**The minimum optical phonon frequency and lattice parameter a of crystals with the cubic perovskite structure**

For 14 crystals with the cubic perovskite structure we have calculated the minimum optical phonon frequency and lattice parameter a with MACE-MPA-0, using MACE 0.3.16, and the results are collected in the following table. The mean atomic mass in the table is not a result of the calculations. It follows directly from the formula.

| crystal | min. optical phonon at Γ (cm⁻¹) | mean atomic mass (u) | a (Å) |
|---|---|---|---|
| NaMoS3 | -165.10 | 43.0 | 4.73 |
| CaOsS3 | -204.75 | 65.3 | 4.71 |
| SrPbO3 | -90.65 | 68.6 | 4.29 |
| SrHfO3 | -33.09 | 62.8 | 4.14 |
| CaTaO3 | -125.18 | 53.8 | 4.02 |
| MgTaO3 | -205.93 | 50.7 | 3.99 |
| TiBiO3 | -188.66 | 61.0 | 3.96 |
| GdTiO3 | -95.75 | 50.6 | 3.92 |
| LaGaO3 | 36.78 | 51.3 | 3.91 |
| CaTiO3 | -129.29 | 27.2 | 3.89 |
| LaAlO3 | 125.45 | 42.8 | 3.81 |
| LuGaO3 | -178.67 | 58.5 | 3.80 |
| YAlO3 | -47.15 | 32.8 | 3.71 |
| ScAlO3 | -249.19 | 24.0 | 3.63 |

The lattice parameter a and the minimum optical phonon frequency do not appear to be related in any clear way for these crystals. The highest minimum optical phonon frequency in the table belongs to LaAlO3 (125.45 cm⁻¹), the lowest to ScAlO3 (-249.19 cm⁻¹). By convention, imaginary phonon frequencies are listed in the table as negative numbers. A structure with such a frequency is not stable in this form.